## Computed density and lattice parameter a for crystals of space group Pc

Calculations with LDA in CP2K 2026.2 give the density and lattice parameter a of 11 crystals of space group Pc, collected in the table. Unlike the other columns, the mean atomic mass comes directly from the formula, not from the calculations.

```
crystal     density (g/cm³)  mean atomic mass (u)   a (Å)
GeSeS                  4.29                    61  6.0931
TiSnS4                 4.42                    49  5.8907
AlBSbAs                4.87                    59  6.4321
In4As3P                5.51                    89  7.3434
ZnSe2C2                5.55                    49  5.1809
Zn2SiGeSb4             5.56                    90  6.9612
Zn2SiGeN4              5.69                    36  5.0668
ZrVSe4                 6.10                    76  6.1991
ScIn3N4                6.21                    56  5.6079
AlIn3N4                6.42                    53  5.5252
GaIn3N4                6.89                    59  5.5670
```

A larger lattice parameter a mostly goes with a higher mean atomic mass. The trend does not hold for TiSnS4 and GaIn3N4. Although the lattice parameter a of TiSnS4 is larger (5.8907 Å versus 5.5670 Å), its mean atomic mass, 49 u, is lower than that of GaIn3N4, 59 u. The largest lattice parameter a belongs to In4As3P (7.3434 Å), the smallest to Zn2SiGeN4 (5.0668 Å). A mean lattice parameter a of 5.4417 Å is found for the 4 crystals that contain nitrogen, against 6.3001 Å for all others.